Band gap, layer spacing and energy above the bulk for a set of sheets that contain cadmium

In this example we computed the band gap, layer spacing and energy above the bulk of 18 sheets that contain cadmium. Every calculation used rev-vdW-DF2 and was run in VASP.

| crystal | form | band gap (eV) | layer spacing (Å) | energy above the bulk (J/m²) |
|---|---|---|---|---|
| CdPSe3 | 2 layers | 1.164 | 6.6803 | 0.291 |
| CdSnCl4 | 2 layers | 2.907 | 5.7839 | 0.199 |
| CdSnI3Br | 2 layers | 1.650 | 6.8622 | 0.200 |
| CdCl2 | 5 layers | 3.397 | 5.8709 | 0.199 |
| CdPTe3 | 2 layers | 0.564 | 6.9435 | 0.326 |
| CdI2 | 3 layers | 2.232 | 6.8689 | 0.211 |
| CdPbO2 | 2 layers | 1.184 | 4.0815 | 0.351 |
| CdPb3O4 | 2 layers | 1.322 | 9.0585 | 0.306 |
| ZnCdH4O4 | 2 layers | 1.969 | 4.6098 | 0.487 |
| CdSnP2S6 | 2 layers | 1.570 | 6.4797 | 0.270 |
| CdPbBr4 | 2 layers | 2.678 | 6.3187 | 0.191 |
| CdSnS2 | 2 layers | 0.682 | 7.7419 | 0.316 |
| TiCdNiTe4 | 2 layers | 0.000 | 13.8681 | 0.406 |
| CdBr2 | 5 layers | 2.693 | 6.3309 | 0.206 |
| CdSiTe2Se | 2 layers | 0.000 | 10.2780 | 0.335 |
| CdGeSe2 | 4 layers | 0.000 | 7.7828 | 0.387 |
| MnCdCl4 | 2 layers | 1.843 | 5.8570 | 0.206 |
| CdCoCl4 | 2 layers | 0.370 | 5.7610 | 0.220 |

Next we compared the band gap with the energy above the bulk. Crystals with a larger band gap mostly had a lower energy above the bulk, though not in every case. The trend breaks for ZnCdH4O4 and CdCoCl4. Although the band gap of ZnCdH4O4 is larger (1.969 eV, compared with 0.370 eV for CdCoCl4), the energy above the bulk of ZnCdH4O4 is higher (0.487 J/m², compared with 0.220 J/m²). Averaged over the 3 crystals that contain oxygen, the energy above the bulk was 0.381 J/m². Averaged over the others, it was 0.264 J/m². The highest energy above the bulk in the table belonged to ZnCdH4O4, with 0.487 J/m², and the lowest to CdPbBr4, with 0.191 J/m².